Calculated defect formation energy, maximum gap near the Fermi level and outward shift of the neighbours for point defects in crystals that contain oxygen

For 8 point defects in crystals that contain oxygen I computed the defect formation energy, maximum gap near the Fermi level and outward shift of the neighbours with r2SCAN in the unnamed code, and the results are collected in the table below.

\begin{tabular}{lrrrrr}
\hline
crystal & crystal structure & defect & defect formation energy (eV) & max. gap near the Fermi level (eV) & mean outward shift of neighbours (Å) \\
\hline
Zn2CdO3 & P6\_3mc & O vacancy (next to 3 Cd and 1 Zn), cell of 47 atoms & 2.29 & 0.53 & -0.191 \\
La3SO3 & R-3 & S vacancy, cell of 27 atoms & 5.35 & 2.61 & -0.012 \\
Zr3GeO8 & I-42m & O vacancy (3-fold site), cell of 47 atoms & 6.42 & 2.79 & -0.038 \\
Ba3Zr2O7 & I4/mmm & O vacancy (site 2 of 3), cell of 23 atoms & 6.84 & 2.83 & 0.041 \\
SnSiO4 & P-42\_1m & Sn-on-Si antisite, cell of 24 atoms & 3.50 & 3.17 & 0.171 \\
BaAl2B2O7 & R32 & O vacancy (2-fold site), cell of 47 atoms & 5.88 & 3.85 & -0.320 \\
LuScSi2O7 & C2 & O vacancy (site 3 of 4), cell of 32 atoms & 5.88 & 4.23 & -0.294 \\
Li6BrClO2 & P4/mmm & Cl-on-Br antisite, cell of 40 atoms & -0.54 & 5.34 & -0.026 \\
\hline
\end{tabular}

In this table the outward shift of the neighbours and the maximum gap near the Fermi level show no clear relation to each other. All defects here are neutral, with energies given for atoms exchanged with the pure elements.